### Maximum shift of a host atom and defect formation energy for a set of point defects in crystals that contain antimony

Below are calculated values of the maximum shift of a host atom and defect formation energy for 18 point defects in crystals that contain antimony. The method is PBE+D3(BJ), and the program is the unnamed code.

| crystal | crystal structure | defect | max. shift of a host atom (Å) | defect formation energy (eV) |
|---|---|---|---|---|
| Sb2Se3 | Pnma | Sb vacancy (5-fold site), cell of 39 atoms | 0.60 | 2.827 |
| BiSb3Te5Se | R3m | Sb interstitial, cell of 31 atoms | 0.41 | 2.313 |
| BiSbTe3 | Cm | Bi vacancy (site 2 of 3), cell of 39 atoms | 0.26 | 2.044 |
| BiSbTe2Se | C2/m | Se vacancy, cell of 29 atoms | 0.26 | 2.036 |
| Sb2Te3 | R-3m | Te vacancy (6-fold site), cell of 34 atoms | 0.16 | 1.971 |
| Bi3SbTe6 | Pm | Te vacancy (site 2 of 6), cell of 29 atoms | 0.26 | 1.916 |
| BiSbN2F2 | C2/c | Bi-on-Sb antisite, cell of 24 atoms | 0.20 | 1.680 |
| Bi2Sb4Te7Se2 | Cm | Te vacancy (site 2 of 7), cell of 29 atoms | 0.49 | 1.623 |
| InSb3Te6 | R3m | Te vacancy (site 5 of 6), cell of 29 atoms | 0.14 | 1.594 |
| BiSb5Te9 | Cm | Te vacancy (site 4 of 9), cell of 29 atoms | 0.41 | 1.532 |
| Bi2Sb4Te9 | Cm | Te vacancy (site 1 of 9), cell of 29 atoms | 0.43 | 1.508 |
| Sb4Te3Se3 | Pm | Te vacancy (site 1 of 6), cell of 39 atoms | 0.34 | 1.395 |
| SbAs7 | Pm | As vacancy (site 4 of 7), cell of 63 atoms | 0.39 | 1.295 |
| Bi3Sb3Te5Se4 | Cm | Bi-on-Te antisite (next to 1 Bi and 2 Sb), cell of 30 atoms | 0.19 | 0.513 |
| BiSb3Te4S2 | R3m | S-on-Te antisite (site 3 of 4), cell of 30 atoms | 0.19 | -0.279 |
| BiSbSe3 | R3m | Bi-on-Sb antisite, −0.5% biaxial strain in the (0001) plane, cell of 35 atoms | 0.09 | -0.335 |
| Sb4As3Br3 | C2/m | Br-on-As antisite (3-fold site), cell of 40 atoms | 0.36 | -0.364 |
| BiSb2I2Br | Pmn2_1 | I interstitial, cell of 37 atoms | 2.45 | -0.570 |

The defect formation energy does not follow the maximum shift of a host atom in any clear way in this table. The maximum shift of a host atom is largest for the I interstitial in BiSb2I2Br, with 2.45 Å. It is smallest for the Bi-on-Sb antisite in BiSbSe3, with 0.09 Å.